Below are 7 crystals of space group Pbca with their band gaps. The values come from r2SCAN calculations run in VASP 6.6.1. The structures were relaxed with a different method, PBE, before these calculations. The mean atomic mass is not a calculated result. It follows from the chemical formula.

| crystal | mean atomic mass (u) | band gap (eV) |
|---|---|---|
| AuSn2 | 145 | 0.00 |
| CdSb | 117 | 0.31 |
| HfO2 | 70 | 4.85 |
| ZnAs | 70 | 0.69 |
| SnO2 | 50 | 1.58 |
| ZrO2 | 41 | 4.29 |
| TiO2 | 27 | 2.73 |

Crystals with a higher mean atomic mass tend to have a smaller band gap. Not every crystal fits. HfO2 has the higher mean atomic mass (70 u, against 27 u for TiO2) but the larger band gap (4.85 eV, against 2.73 eV). The band gap grows steadily along TiO2 2.73 eV, ZrO2 4.29 eV, HfO2 4.85 eV, where one element moves down its group. The band gap ranges from 0.00 eV for AuSn2 to 4.85 eV for HfO2.